### Crystals that contain oxygen: mean nearest-neighbour distance, density and band gap

For 8 crystals that contain oxygen, mean nearest-neighbour distance, density and band gap were calculated with PBEsol, using VASP. The mean atomic mass is not a calculated result. It follows from the formula.

```
crystal                   mean nearest-neighbour distance (Å)  density (g/cm³)  mean atomic mass (u)  band gap (eV)
Si2As3PO14 (P1)                                        1.6588            4.269                  26.8          2.692
GaInSiO4 (C2/m)                                        1.8578            4.566                  39.5          0.000
LaY3Al4O12 (Im-3m)                                     2.0011            5.780                  35.3          2.946
BaZrTiSnO6 (P4mm)                                      2.0748            5.964                  49.1          1.208
BaSrZrSnO6 (P4/nmm)                                    2.2228            6.268                  53.1          2.491
ZnCd3O4 (P-43m)                                        2.0616            6.435                  58.3          0.000
SrCaTa2O6 (I-42m)                                      2.1268            7.703                  58.6          0.000
BaWO3 (cubic perovskite)                               2.1787            9.407                  73.8          0.000
```

Where the band gap is larger, the mean atomic mass is usually lower. BaSrZrSnO6 does not fit this trend. Its band gap is larger than that of GaInSiO4 (2.491 eV against 0.000 eV), yet its mean atomic mass is higher (53.1 u against 39.5 u).